The table lists the surface energy and mean nearest-neighbour distance of 11 films with (001) faces. All values were calculated with PET-OMat-S in UPET 0.3.1.

| crystal | crystal structure | film | surface energy (J/m²) | mean nearest-neighbour distance (Å) |
|---|---|---|---|---|
| CaMgSi(001) | Pnma | 4.1 Å | 0.70 | 2.7344 |
| ZrHfO4(001) | P2_1/c | 5.4 Å | 1.20 | 1.9685 |
| In(001) | I4/mmm | 6.7 Å | 0.33 | 3.3259 |
| LuTaO4(001) | P2/c | 7.9 Å | 1.36 | 1.9478 |
| Ta3Si4Ge2(001) | C222 | 20.0 Å | 2.07 | 2.6006 |
| NaBr(001) | rock salt | 9.1 Å | 0.11 | 2.9788 |
| CrSi(001) | P2_13 | 6.8 Å | 2.16 | 2.3453 |
| Ti5Te4(001) | I4/m | 7.4 Å | 0.98 | 2.7465 |
| Al12W(001) | Im-3 | 11.4 Å | 1.19 | 2.7093 |
| AlGaInN3(001) | P2_1 | 9.8 Å | 1.82 | 1.9159 |
| Ni(001) | fcc | 3.5 Å | 2.36 | 2.3983 |

On the whole, the surface energy drops as the mean nearest-neighbour distance rises, though not in every case. Ta3Si4Ge2(001) and ZrHfO4(001) go against this. Ta3Si4Ge2(001) has the larger mean nearest-neighbour distance (2.6006 Å against 1.9685 Å), yet its surface energy is higher (2.07 J/m² against 1.20 J/m²). The mean nearest-neighbour distance is largest for In(001) (3.3259 Å) and smallest for AlGaInN3(001) (1.9159 Å).